The table below lists 10 crystals that contain copper with their Poisson's ratio and longitudinal speed of sound. All values were calculated with PET-OMAD-S in UPET 0.3.1.

```
crystal,structure,Poisson's ratio,longitudinal speed of sound (km/s)
GaCdCu,Pmmm,0.330,3.90
Cu4AuSn,C2,0.387,3.95
NbCu3Se4,I-42m,0.409,4.01
Cu2Sb,P4/nmm,0.340,4.08
TiTaCu2,Pmmm,0.343,4.57
Cu3Ir,Cu3Au type,0.351,4.62
AlGa2Cu3S6,C2/m,0.373,5.04
NiCu2,Immm,0.342,5.19
MgCuS2,C2/m,0.307,5.22
InCu3Rh2O6,C2/m,0.389,5.52
```

The highest longitudinal speed of sound in the table belongs to InCu3Rh2O6, with 5.52 km/s, and the lowest to GaCdCu, with 3.90 km/s. There is no clear connection between the longitudinal speed of sound and the Poisson's ratio of these crystals.